Using vdW-DF-cx in VASP, we calculated the Fermi velocity and degree of spin polarisation near the Fermi level of 6 crystals of two elements, and the results are collected in the table below. The crystal structures had already been relaxed with PBEsol before these calculations were made. The figure for mean atomic mass is no product of the calculations: the formula fixes it.

\begin{tabular}{lrrr}
\hline
crystal & mean atomic mass (u) & mean Fermi velocity (×10⁵ m/s) & degree of spin polarisation (\%) \\
\hline
AlCo (R-3m) & 43 & 3.45 & 23.2 \\
Cr3Si (Fm-3m) & 46 & 2.95 & 2.4 \\
AlFe3 (Fm-3m) & 49 & 2.35 & 38.6 \\
FeCo (CsCl type) & 57 & 3.51 & 62.1 \\
CoNi3 (Cmmm) & 59 & 2.43 & 77.5 \\
CoCu (Cmmm) & 61 & 3.13 & 67.2 \\
\hline
\end{tabular}

On the whole, crystals with a higher degree of spin polarisation near the Fermi level also have a higher mean atomic mass, though the rule is not strict. The trend is not without exceptions. The degree of spin polarisation near the Fermi level of AlCo is higher than that of Cr3Si, 23.2 % compared with 2.4 %, but the mean atomic mass of AlCo is lower: 43 u against 46 u. The degree of spin polarisation near the Fermi level spans the range from 2.4 % for Cr3Si to 77.5 % for CoNi3.